Calculated values of the basal-plane Drude plasma energy, basal-plane product of resistivity and mean free path, c-axis phonon-limited resistivity at 300 K and electron mean free path at 300 K are reported here for 11 crystals of three elements. All calculations used PBEsol as implemented in the unnamed code.

```
crystal            basal-plane Drude plasma energy (eV)  basal-plane product of resistivity and mean free path (×10⁻¹⁶ Ω m²)  c-axis phonon-limited resistivity at 300 K (μΩ cm)  electron mean free path at 300 K (nm)
AlCuPt2 (I4/mmm)                                    5.9                                                               13.834                                                   3                                  27.77
Al3Ni2Rh (P4/mmm)                                   5.8                                                               10.043                                                   8                                  17.41
HfNi2Si2 (I4/mmm)                                   4.7                                                               11.797                                                   9                                   8.69
ZrNi2Si2 (I4/mmm)                                   4.6                                                               11.463                                                   9                                   8.56
Al4CuW (I4/mmm)                                     4.2                                                               28.541                                                  10                                  25.54
Al4CuMo (I4/mmm)                                    4.1                                                               28.267                                                  10                                  24.02
NbNi2Si2 (I4/mmm)                                   3.2                                                               16.180                                                  21                                   5.41
TaNi2Si2 (I4/mmm)                                   3.7                                                               14.597                                                  21                                   5.61
TiVN (P4/nmm)                                       5.3                                                                9.370                                                  21                                   8.43
Ti3Cu2Mo (P-3m1)                                    3.8                                                               10.089                                                  41                                   2.60
Ti3MoGe2 (P-3m1)                                    2.9                                                               15.180                                                  46                                   2.25
```

The longest electron mean free path at 300 K in the table belongs to AlCuPt2 (27.77 nm). The shortest belongs to Ti3MoGe2 (2.25 nm). As a rule, though not without exception, the crystals with a longer electron mean free path at 300 K show a lower c-axis phonon-limited resistivity at 300 K. The tendency does not hold for Al4CuW and Al3Ni2Rh. Although Al4CuW has a longer electron mean free path at 300 K (25.54 nm, against 17.41 nm for Al3Ni2Rh), its c-axis phonon-limited resistivity at 300 K of 10 μΩ cm is higher than the 8 μΩ cm of Al3Ni2Rh.